## Calculated volume per atom and density of crystals of four elements

The following table contains the volume per atom and density of 7 crystals of four elements. None of the values are measured. They were obtained from calculations with r2SCAN in VASP 6.6.1. The mean atomic mass needs no calculation, since it is determined by the formula of each crystal.

\begin{tabular}{lrrrr}
\hline
crystal & structure & volume per atom (Å³) & density (g/cm³) & mean atomic mass (u) \\
\hline
Hf2TiNbN4 & P2/m & 10.872 & 10.57 & 69 \\
LaLuRu6Si4 & P6/mmm & 16.202 & 8.82 & 86 \\
SnPbTeSe & P4/mmm & 31.046 & 7.12 & 133 \\
Zn3Hg3TeS5 & P3m1 & 24.168 & 6.22 & 90 \\
NbCrAlC & P-6m2 & 12.817 & 5.96 & 46 \\
ZrTiGe2O6 & Amm2 & 13.330 & 4.74 & 38 \\
Mg4PbTe4Se & R3m & 34.345 & 4.32 & 89 \\
\hline
\end{tabular}

The mean atomic mass and the volume per atom tend to rise together: most crystals with a higher mean atomic mass also have a larger volume per atom. Not every pair follows this rule. With 69 u against 38 u, Hf2TiNbN4 has a higher mean atomic mass than ZrTiGe2O6, but its volume per atom is smaller: 10.872 Å³ compared with 13.330 Å³. The 3 crystals that contain tellurium have a mean volume per atom of 29.853 Å³, compared with 13.305 Å³ for the others. Although Zn3Hg3TeS5 and Mg4PbTe4Se are almost equal in mean atomic mass, at 90 u and 89 u, their volume per atom differs markedly: 24.168 Å³ against 34.345 Å³. The volume per atom ranges from 10.872 Å³ for Hf2TiNbN4 to 34.345 Å³ for Mg4PbTe4Se.